Using the unnamed code with PBE, we computed the net spin moment per atom, degree of spin polarisation near the Fermi level and Fermi velocity of 9 crystals of space group P3m1. The table summarizes the results. The mean atomic mass column is taken from the formulas rather than computed.

```
crystal,net moment per atom (μB),degree of spin polarisation (%),mean atomic mass (u),mean Fermi velocity (×10⁵ m/s)
FeCuSO,1.09,47.4,42,1.812
FeCuSeO,1.08,51.9,54,2.185
TiWCN,0.21,16.6,64,2.304
FeCoNi,1.61,71.5,58,2.453
FeCuTeO,1.01,62.0,66,2.671
TiMnAsP,0.74,15.2,52,2.964
TiMnSbAs,0.84,9.4,75,3.116
TiMnBiAs,0.87,7.3,97,3.172
CoNiPt,0.93,70.7,104,3.178
```

- The largest net spin moment per atom in the table belongs to FeCoNi (1.61 μB), the smallest to TiWCN (0.21 μB).
- Looking across the table, net spin moment per atom and degree of spin polarisation near the Fermi level mostly move together, a larger net spin moment per atom usually meaning a higher degree of spin polarisation near the Fermi level.
- Despite a net spin moment per atom of 1.09 μB, larger than the 0.93 μB of CoNiPt, FeCuSO has a degree of spin polarisation near the Fermi level of 47.4 %, which is lower than the 70.7 % of CoNiPt.
- Averaged over the 4 entries that contain iron, the net spin moment per atom is 1.20 μB. For the rest it is 0.72 μB.
- In the series FeCuSO 1.09 μB, FeCuSeO 1.08 μB, FeCuTeO 1.01 μB, each step down the group brings a drop in net spin moment per atom.